This table holds calculated ionisation energy, band gap and electron affinity for 8 single layers. The calculations used vdW-DF-cx and were run in VASP. Structures were taken from an earlier relaxation with PBE+D3(BJ).

```
crystal    ionisation energy (eV)  band gap (eV)  electron affinity (eV)
MoTe4Br                       5.2           1.02                   4.210
AuBr                          5.4           1.85                   3.596
Bi2Te3                        5.5           1.04                   4.427
SnO                           5.5           2.97                   2.525
SnSe2                         6.0           0.72                   5.328
GaS                           6.4           2.55                   3.841
HfTiN2Cl2                     6.4           1.11                   5.301
In2Cd2O5                      7.9           0.90                   6.963
```

- The largest band gap is found for SnO, with 2.97 eV. The smallest is found for SnSe2, with 0.72 eV.
- The band gap and the electron affinity tend to move in opposite directions in this table.
- Compare HfTiN2Cl2 with MoTe4Br. The band gap is 1.11 eV for HfTiN2Cl2 and 1.02 eV for MoTe4Br. The electron affinity is 5.301 eV for HfTiN2Cl2 and 4.210 eV for MoTe4Br, so HfTiN2Cl2 has the larger electron affinity despite its larger band gap.